Band gaps in a set of crystals of two elements

The band gaps shown for the following 6 crystals of two elements were obtained by calculation, with RPBE as the method and PySCF as the code. Structural relaxation was done beforehand, with PBE. Mean atomic masses are derived from the formulas and are not outputs of the calculations.

```
crystal          mean atomic mass (u)  band gap (eV)
ZrO2 (fluorite)                 41.07            3.4
RuSi (P2_13)                    64.58            0.2
AlPd (P2_13)                    66.70            0.0
Bi2Se3 (Pnma)                  130.97            1.0
NbW (P2_1/m)                   138.37            0.0
Au3Bi (Pmmn)                   199.97            0.0
```

In most cases, a crystal whose mean atomic mass is higher has a smaller band gap. Compare Bi2Se3 with RuSi: the mean atomic mass is 130.97 u for Bi2Se3 and 64.58 u for RuSi, so Bi2Se3 has the higher mean atomic mass. Its band gap, however, is larger, 1.0 eV against 0.2 eV.